Calculated distance to the site's neighbours and change in volume per atom for point defects in crystals that contain phosphorus

Take 13 point defects in crystals that contain phosphorus. Their distance to the site's neighbours and change in volume per atom were worked out with PET-MAD-S 1.6 in UPET, and that is what the table shows.

| crystal | crystal structure | defect | mean distance to neighbours (Å) | change in volume (%) |
|---|---|---|---|---|
| ZrOsP | P-62m | 16.7% Ta | 2.964 | −1.209 |
| In2SbP | R3m | Te-doped, cell of 28 atoms | 2.882 | 0.575 |
| SrCd2AsP | P4mm | 8.33% Ag | 2.873 | −0.552 |
| Ga2In2AsP3 | R3m | Pb-doped, cell of 32 atoms | 2.610 | 1.005 |
| AlIn4P5 | I-4 | As-doped, cell of 30 atoms | 2.609 | 0.659 |
| Ga2AsP | Cm | Sn-doped, +2% biaxial strain in the (010) plane, cell of 32 atoms | 2.568 | 0.804 |
| AlP | wurtzite | Sb-doped, cell of 36 atoms | 2.563 | 2.076 |
| AlInSbP | R3m | S-doped, cell of 28 atoms | 2.556 | −2.164 |
| AlGaSbP | R3m | As-doped, cell of 28 atoms | 2.522 | 0.783 |
| GaIn2P3 | P3m1 | Cd-doped, cell of 24 atoms | 2.511 | −0.126 |
| Ga2InP3 | Cm | 12.5% Zn | 2.368 | −0.145 |
| InCuPI | I2_12_12_1 | 12.5% Pd | 2.308 | 0.177 |
| AlGa7P8 | P-4m2 | 12.5% C | 2.087 | −6.013 |

If you run down the column, ZrOsP with 16.7% Ta has the largest distance to the site's neighbours at 2.964 Å, and AlGa7P8 with 12.5% C has the smallest at 2.087 Å. Sorting by change in volume per atom leaves the distances to the site's neighbours scattered, so for this set there is no clear link between them. The 6 crystals that contain gallium have a mean distance to the site's neighbours of 2.444 Å, while the others average 2.679 Å.